### Computed formation energy and density of states near the Fermi level for crystals of two elements

The formation energy and density of states near the Fermi level shown here for 11 crystals of two elements come from LDA calculations run in GPAW. The mean atomic mass column comes straight from the chemical formula, not from the calculations.

```
crystal,structure,formation energy (eV/atom),DOS within 0.2 eV of the Fermi level (states/eV per atom),mean atomic mass (u)
LiO,zinc blende,-0.845,1.77,11.5
Mg5Al3,C2,0.024,0.43,25.3
Al7Cu,Fm-3m,-0.017,0.31,31.6
Ti3C2,P-3m1,-0.803,0.60,33.5
NbO2,fluorite,-2.793,1.10,41.6
NiSi,Pnma,-0.603,0.26,43.4
TaSi2,I4/mmm,-0.482,0.28,79.0
Al2Ir,I4/mmm,-0.690,0.33,82.1
LiHg,CsCl type,-0.469,0.28,103.8
TiTa,P3m1,0.162,1.42,114.4
RhPb,CsCl type,0.089,1.14,155.1
```

The highest density of states near the Fermi level in the table belongs to LiO, at 1.77 states/eV per atom, and the lowest density of states near the Fermi level belongs to NiSi, at 0.26 states/eV per atom. There is no clear connection between the mean atomic mass and the density of states near the Fermi level for these crystals. On average, the density of states near the Fermi level is 0.36 states/eV per atom for the 3 crystals that contain aluminium and 0.86 states/eV per atom for the rest.